## The density, maximum zone-centre phonon frequency without LO shift and mean nearest-neighbour distance of crystals that contain tin

What follows is a table of 8 crystals that contain tin with their density, maximum zone-centre phonon frequency without LO shift and mean nearest-neighbour distance, each value calculated with LDA in SIESTA.

```
crystal	structure	density (g/cm³)	max. phonon at Γ, no LO shift (cm⁻¹)	mean nearest-neighbour distance (Å)
SnS	R3m	5.366	68.84	2.857
SnPb2S3	Immm	7.067	217.96	2.888
SnPN3	Amm2	4.656	1072.53	1.726
Si3Sn	P3m1	3.661	467.95	2.409
PtSnS4	C2/m	6.223	338.83	2.417
Sn3TeSeS	P3m1	6.164	199.92	2.954
In2NiSn	Heusler	8.409	130.69	2.966
SnPb2Se3	Immm	7.743	140.86	3.000
```

The density follows the mean nearest-neighbour distance fairly well, in the sense that crystals whose mean nearest-neighbour distance is larger mostly have a higher density too. SnS and PtSnS4 go against the trend. With a mean nearest-neighbour distance of 2.857 Å, SnS lies above PtSnS4 at 2.417 Å, while its density is lower, at 5.366 g/cm³ against 6.223 g/cm³. With a mean nearest-neighbour distance of 2.954 Å, Sn3TeSeS is almost level with In2NiSn at 2.966 Å, but the density is 6.164 g/cm³ for Sn3TeSeS and 8.409 g/cm³ for In2NiSn. In2NiSn comes out with the highest density in the table (8.409 g/cm³), and Si3Sn with the lowest density (3.661 g/cm³). Keep in mind that LDA tends to give slightly smaller volumes than measured, so the densities are slightly too high.